Using PET-OMat-S calculations run in UPET, the distance to the site's neighbours and change in volume per atom were determined for 7 gallium-doped crystals. The results are shown below.

```
crystal,crystal structure,defect,mean distance to neighbours (Å),change in volume (%)
ZnTe,P6_422,"Ga-doped, cell of 24 atoms",2.7662,0.892
Fe2CoPd,P4/mmm,"Ga-doped, cell of 32 atoms",2.6878,0.398
Si5Ge,Imm2,"Ga-doped, cell of 30 atoms",2.4220,0.748
Sn3N4,Fd-3m,"Ga-doped, cell of 28 atoms",2.0507,-1.349
ZnGeO3,R3c,"Ga-doped, cell of 40 atoms",2.0182,0.813
ZnSiO3,R32,"Ga-doped, cell of 40 atoms",2.0166,2.138
La2Ti2O7,Cmc2_1,"Ga-doped, cell of 44 atoms",1.9930,-1.077
```

The distance to the site's neighbours ranges from 1.9930 Å for Ga-doped La2Ti2O7 to 2.7662 Å for Ga-doped ZnTe. The change in volume per atom and the distance to the site's neighbours do not appear to be related in any consistent way for these crystals. For the 3 crystals that contain oxygen, the distance to the site's neighbours averages 2.0093 Å. The remaining entries average 2.4817 Å.